Minimum direct gaps for a set of crystals of three elements

The 10 crystals of three elements in the table are listed with their minimum direct gaps. These were obtained from calculations with vdW-DF-cx in Quantum ESPRESSO. The structures used here are those relaxed with r2SCAN. The column of mean atomic mass is derived from the formula and is not a result of the calculations.

\begin{tabular}{lrrr}
\hline
crystal & structure & minimum direct gap (eV) & mean atomic mass (u) \\
\hline
LaSCl & P4/nmm & 2.74 & 68.8 \\
YNbO4 & P2\_1 & 3.01 & 41.0 \\
NbRhPb & half-Heusler & 1.00 & 134.3 \\
Pb5Te2Se3 & R-3m & 0.52 & 152.8 \\
Ca2ZnN2 & I4/mmm & 1.06 & 34.7 \\
NbRhSi & half-Heusler & 0.80 & 74.6 \\
LaTaO4 & P2/c & 4.23 & 64.0 \\
NbRhGe & half-Heusler & 1.01 & 89.5 \\
AgBiO2 & R-3m & 2.03 & 87.2 \\
LaClO & P4/nmm & 3.98 & 63.5 \\
\hline
\end{tabular}

Crystals with a larger minimum direct gap mostly have a lower mean atomic mass. LaTaO4 and Ca2ZnN2 run against this tendency. LaTaO4 has the larger minimum direct gap, 4.23 eV against 1.06 eV, but its mean atomic mass, 64.0 u, is higher than the 34.7 u of Ca2ZnN2.